This table covers 14 crystals of space group Cm. The columns give mean nearest-neighbour distance, effective hole mass, effective electron mass and band gap, calculated with PBE using VASP.

| crystal | mean nearest-neighbour distance (Å) | hole mass (mₑ) | electron mass (mₑ) | band gap (eV) |
|---|---|---|---|---|
| Zn4CdTe2Se2S | 2.495 | 0.195 | 0.08 | 0.77 |
| RbKAu6S4 | 2.498 | 1.474 | 0.37 | 1.31 |
| YSc4Al2InN8 | 2.024 | 2.515 | 0.36 | 2.17 |
| ZnCd5Se5S | 2.579 | 0.198 | 0.07 | 0.59 |
| Zn3CdTe2SeS | 2.514 | 0.191 | 0.08 | 0.66 |
| Al2GaSbAs2 | 2.517 | 0.135 | 0.06 | 0.66 |
| GeSnSb4S8 | 2.524 | 0.219 | 0.18 | 0.43 |
| Y2ScBN4 | 1.779 | 1.788 | 0.47 | 1.60 |
| Y2ScNbO7 | 1.979 | 2.622 | 3.34 | 4.19 |
| Be3HgS4 | 2.166 | 0.649 | 0.27 | 1.83 |
| Al5Ga3As8 | 2.482 | 0.150 | 0.07 | 0.88 |
| YSc3ZrHfO10 | 2.074 | 1.740 | 2.78 | 4.44 |
| Mg2Zn2Cd2S5O | 2.317 | 0.563 | 0.20 | 1.29 |
| Zn2HgPbTe4 | 2.754 | 0.262 | 0.41 | 0.95 |

The mean nearest-neighbour distance and the band gap tend to move in opposite directions. The tendency does not hold for Zn2HgPbTe4 and Zn3CdTe2SeS. Zn2HgPbTe4 has a larger mean nearest-neighbour distance (2.754 Å vs. 2.514 Å). Its band gap is nonetheless larger (0.95 eV vs. 0.66 eV). For the mean nearest-neighbour distance, Y2ScBN4 marks the low end of the table and Zn2HgPbTe4 the high end.

Some of these crystals exist only on paper. Calculations like these cannot show which of them can be made.